Below are r2SCAN values of electron affinity, ionisation energy and effective hole mass for 7 single layers, all calculated with VASP 6.6.1. The geometries come from a prior relaxation with r2SCAN+rVV10.

| crystal | electron affinity (eV) | ionisation energy (eV) | hole mass (mₑ) |
|---|---|---|---|
| Tl2O | 3.83 | 5.0 | 0.3 |
| CrCl3 | 4.89 | 7.4 | 3.0 |
| GeSnS3 | 3.60 | 5.8 | 1.6 |
| CrClO | 4.92 | 6.5 | 0.9 |
| WMoTe4 | 3.77 | 4.9 | 0.5 |
| GeSnSb4Te8 | 4.16 | 4.8 | 0.4 |
| BN | 0.80 | 6.0 | 0.7 |

The effective hole mass is largest for CrCl3, at 3.0 mₑ, and smallest for Tl2O, at 0.3 mₑ. A higher ionisation energy mostly goes with a larger effective hole mass, though not in every case. Tl2O runs against this trend: its ionisation energy is higher than that of WMoTe4 (5.0 eV against 4.9 eV), yet its effective hole mass is smaller (0.3 mₑ against 0.5 mₑ).